We calculated the change in volume per atom, substitution energy and distance to the site's neighbours of 9 arsenic-doped crystals with PET-MAD-S 1.6, using UPET 0.3.1, and collect the results in the table below.

| crystal | crystal structure | defect | change in volume (%) | substitution energy (eV) | mean distance to neighbours (Å) |
|---|---|---|---|---|---|
| Si4GeC2 | R3m | As-doped, cell of 42 atoms | 0.39 | 0.0 | 2.309 |
| Si7Ge | Pm | As-doped, cell of 32 atoms | 0.24 | 0.1 | 2.445 |
| Si5Ge | C2/m | As-doped, cell of 36 atoms | −0.09 | 0.1 | 2.449 |
| Si2Ge3C | Cm | As-doped, cell of 36 atoms | 0.15 | 0.4 | 2.034 |
| Sn2Pb5Se3S4 | C2 | As-doped, cell of 28 atoms | 0.74 | 1.1 | 2.948 |
| SiC | R-3m | As-doped, cell of 28 atoms | 0.38 | 1.3 | 1.961 |
| Na2Ge2Se5 | Cmcm | As-doped, cell of 36 atoms | −0.24 | 2.2 | 2.320 |
| Zn5CdS6 | P3m1 | As-doped, cell of 36 atoms | 0.81 | 2.3 | 2.408 |
| MgSe | rock salt | As-doped, cell of 32 atoms | 0.31 | 2.6 | 2.672 |

The largest distance to the site's neighbours in the table belongs to As-doped Sn2Pb5Se3S4 (2.948 Å) and the smallest distance to the site's neighbours to As-doped SiC (1.961 Å). The distance to the site's neighbours and the substitution energy vary largely independently of one another in the present data. Separating the 3 crystals that contain carbon from the rest gives mean values of the distance to the site's neighbours of 2.101 Å and 2.540 Å, respectively. A comparison of As-doped Si4GeC2 and As-doped Na2Ge2Se5 reveals a clear difference in substitution energy (0.0 eV and 2.2 eV) despite nearly equal values of the distance to the site's neighbours (2.309 Å and 2.320 Å). The defects were treated as neutral, and their energies are referenced to atoms exchanged with the pure elements.